The table below lists 11 films with (11-20) faces with their minimum direct gap, mean nearest-neighbour distance and surface energy, all of them calculated with PBEsol in VASP 6.6.1.

| crystal | crystal structure | film | minimum direct gap (eV) | mean nearest-neighbour distance (Å) | surface energy (J/m²) |
|---|---|---|---|---|---|
| GaSiO3(11-20) | P-31m | 9.4 Å | 3.3 | 1.7668 | 1.2 |
| Cd2SnTeSe2(11-20) | P-3m1 | 4.2 Å | 1.4 | 2.6503 | 0.3 |
| Ga2In3As5(11-20) | R3m | 6.3 Å | 0.6 | 2.5196 | 0.6 |
| MgSnSb2(11-20) | R3m | 4.6 Å | 0.9 | 2.7402 | 0.4 |
| AlGaIn2O6(11-20) | R-3 | 5.3 Å | 1.6 | 1.9110 | 0.9 |
| MgZnTe2(11-20) | P3m1 | 4.4 Å | 2.8 | 2.6063 | 0.3 |
| Sn2SbBr(11-20) | P-6m2 | 4.3 Å | 0.3 | 2.9061 | 0.3 |
| CaZn2P2(11-20) | P-3m1 | 6.0 Å | 0.9 | 2.4643 | 0.9 |
| MgS(11-20) | wurtzite | 18.1 Å | 3.3 | 2.4169 | 0.6 |
| Sn2TeSe(11-20) | R-3m | 8.7 Å | 0.6 | 2.8229 | 0.3 |
| Al2GaInN4(11-20) | P3m1 | 4.8 Å | 1.1 | 1.8788 | 1.9 |

Averaged over the 4 crystals that contain tin, the minimum direct gap is 0.8 eV. For the remaining ones it is 1.9 eV. Looking across the table, a larger minimum direct gap tends to come with a smaller mean nearest-neighbour distance. The tendency does not hold for every pair. MgZnTe2(11-20) has the larger minimum direct gap (2.8 eV against 1.1 eV for Al2GaInN4(11-20)), yet its mean nearest-neighbour distance of 2.6063 Å is larger than that of Al2GaInN4(11-20), at 1.8788 Å.